Results for crystals that contain carbon: basal-plane Drude plasma energy, maximum zone-centre phonon frequency without LO shift and phonon-limited resistivity at 300 K

We ran r2SCAN calculations in the unnamed plane-wave code for 11 crystals that contain carbon, and the table shows the resulting basal-plane Drude plasma energy, maximum zone-centre phonon frequency without LO shift and phonon-limited resistivity at 300 K.

```
crystal           basal-plane Drude plasma energy (eV)  max. phonon at Γ, no LO shift (cm⁻¹)  resistivity from phonons at 300 K (μΩ cm)
TiTaC2 (R-3m)                                    6.275                                 731.5                                      15.82
TiWC2 (P-6m2)                                    3.916                                 727.7                                      76.09
W2MoC3 (P-6m2)                                   3.615                                 723.6                                      11.40
TaW2C3 (P-6m2)                                   4.783                                 716.9                                      27.94
Hf2TiC3 (I4/mmm)                                 3.267                                 708.2                                      21.23
ZrVC2 (R-3m)                                     4.252                                 695.7                                      59.68
TaWC (P3m1)                                      5.608                                 661.2                                      11.99
TaNb2CN2 (P-6m2)                                 4.730                                 656.5                                      20.46
HfTiC2 (P4/mmm)                                  3.551                                 651.4                                      18.44
ZrNbC2 (P4/mmm)                                  5.809                                 618.0                                      26.34
Mo2GeC (P-6m2)                                   3.492                                 569.0                                      23.50
```

If you compare basal-plane Drude plasma energy with maximum zone-centre phonon frequency without LO shift row by row, no consistent trend shows up. Of the crystals in the table, 4 contain tungsten. Their mean maximum zone-centre phonon frequency without LO shift is 707.4 cm⁻¹, while the rest average 661.5 cm⁻¹. Of all entries, Mo2GeC has the lowest maximum zone-centre phonon frequency without LO shift and TiTaC2 the highest, at 569.0 cm⁻¹ and 731.5 cm⁻¹ respectively.